## Crystals of space group P4/mmm that contain fluorine: lattice parameter a, Debye temperature and Young's modulus

This table covers 6 crystals of space group P4/mmm that contain fluorine. Its columns give the lattice parameter a, Debye temperature and Young's modulus. The numbers come from SevenNet-0 calculations run in SevenNet 0.13.0.

```
crystal     a (Å)  elastic Debye temperature (K)  Young's modulus (GPa)
Pb2SbF     5.2349                         135.71                   34.0
Sr2SbF     5.2182                         206.56                   42.3
Ca2SbF     4.9170                         264.97                   51.5
Cs2SnPbF6  4.8585                         207.69                   42.5
K2ZnCdF6   4.3386                         331.05                   63.3
LiAgF2     3.4400                         209.20                   28.7
```

A pattern appears when we sort by Debye temperature. As the Debye temperature becomes higher, the lattice parameter a mostly becomes smaller. Some crystals may break the pattern. The trend has exceptions, and Ca2SbF and Cs2SnPbF6 are one example. Ca2SbF has a higher Debye temperature than Cs2SnPbF6 (264.97 K versus 207.69 K). Still, the lattice parameter a of Ca2SbF is larger (4.9170 Å versus 4.8585 Å).

The lattice parameter a is largest for Pb2SbF. Its value is 5.2349 Å. The lattice parameter a is smallest for LiAgF2. Its value is 3.4400 Å. A similar Debye temperature does not mean a similar lattice parameter a. Sr2SbF has 206.56 K and LiAgF2 has 209.20 K. Yet their lattice parameter a values are 5.2182 Å and 3.4400 Å.